The table below lists the density of states near the Fermi level, formation energy, maximum zone-centre phonon frequency without LO shift and band gap of 9 crystals of space group P-3m1, all calculated with PBE+D3(BJ) in VASP.

| crystal | DOS within 0.2 eV of the Fermi level (states/eV per atom) | formation energy (eV/atom) | max. phonon at Γ, no LO shift (cm⁻¹) | band gap (eV) |
|---|---|---|---|---|
| Nb2SnS6 | 0.466 | -0.8894 | 386 | 0.00 |
| TiVS4 | 0.409 | -1.1777 | 424 | 0.00 |
| ZrPtSe4 | 0.175 | -0.8541 | 259 | 0.00 |
| HfPtSe4 | 0.132 | -0.8458 | 228 | 0.00 |
| HfTiTe4 | 0.393 | -0.7488 | 272 | 0.00 |
| GeSnSe4 | 0.182 | -0.2399 | 271 | 0.00 |
| HfPt2Se6 | 0.130 | -0.6902 | 230 | 0.00 |
| PtIrO4 | 0.445 | -0.4866 | 571 | 0.00 |
| PtPbS4 | 0.170 | -0.2460 | 309 | 0.00 |

The maximum zone-centre phonon frequency without LO shift ranges from 228 cm⁻¹ for HfPtSe4 up to 571 cm⁻¹ for PtIrO4. Sorting the table by maximum zone-centre phonon frequency without LO shift shows the density of states near the Fermi level mostly rising with it, so crystals with a higher maximum zone-centre phonon frequency without LO shift usually have a higher density of states near the Fermi level. One exception to this is PtPbS4, which has a higher maximum zone-centre phonon frequency without LO shift than GeSnSe4 (309 cm⁻¹ against 271 cm⁻¹), yet its density of states near the Fermi level of 0.170 states/eV per atom is lower than the 0.182 states/eV per atom of GeSnSe4. With PBE+D3(BJ), calculated band gaps tend to come out smaller than the measured values.